**Calculated volume per atom, elastic constant C11 and density of elemental crystals**

The table below lists the volume per atom, elastic constant C11 and density of 9 elemental crystals, as calculated with PET-OMAD-S in UPET.

| crystal | volume per atom (Å³) | C11 (GPa) | density (g/cm³) |
|---|---|---|---|
| C (diamond) | 5.614 | 960 | 3.55 |
| Re (hcp) | 14.560 | 509 | 21.24 |
| P (R-3m) | 14.929 | 207 | 3.45 |
| Ti (P6/mmm) | 16.452 | 192 | 4.83 |
| S (Pm-3m) | 16.237 | 134 | 3.28 |
| Bi (Pm-3m) | 33.335 | 124 | 10.41 |
| Sb (P6/mmm) | 28.051 | 96 | 7.21 |
| In (Pm-3m) | 27.402 | 91 | 6.96 |
| Se (P3_221) | 23.958 | 34 | 5.47 |

The extremes of the elastic constant C11 in this set are C, at 960 GPa, and Se, at 34 GPa, the former being the highest and the latter the lowest. A larger volume per atom is usually accompanied by a lower elastic constant C11 in this table. Not every pair follows the trend. Bi, whose volume per atom is larger than that of Se (33.335 Å³ versus 23.958 Å³), has an elastic constant C11 of 124 GPa, which is higher than the 34 GPa found for Se.